# Calculated maximum atomic spin moments of crystals that contain barium

For this exercise, 11 crystals that contain barium were calculated with r2SCAN in VASP, and the table gives their maximum atomic spin moments. These calculations start from structures that had already been relaxed with PBE. Unlike the other columns, the mean atomic mass comes straight from the formula and not from the calculations.

| crystal | structure | mean atomic mass (u) | max. spin moment of an atom (μB) |
|---|---|---|---|
| BaFeAgAs2 | I-4m2 | 90.2 | 3.244 |
| BaMnS3 | P6_3/mmc | 57.7 | 3.091 |
| BaSrMn2O6 | P-6m2 | 43.1 | 2.834 |
| BaCaMn2O6 | P-6m2 | 38.3 | 2.831 |
| Ba2RuSnO6 | P4/mmm | 59.0 | 1.643 |
| Ba3Ru2O7 | I4/mmm | 60.5 | 1.555 |
| BaVSe3 | P6_3/mmc | 85.0 | 1.541 |
| BaSrZrRuO6 | Cm | 51.3 | 1.504 |
| BaCo2As2 | I4/mmm | 81.0 | 0.660 |
| Ba2CuS3 | P-6 | 72.4 | 0.364 |
| Ba2CaIrO6 | Fm-3m | 60.3 | 0.000 |

The mean atomic mass does not follow the maximum atomic spin moment in any clear way for these crystals. Splitting the table helps: the 3 crystals that contain manganese average 2.919 μB in maximum atomic spin moment, while the others average 1.314 μB.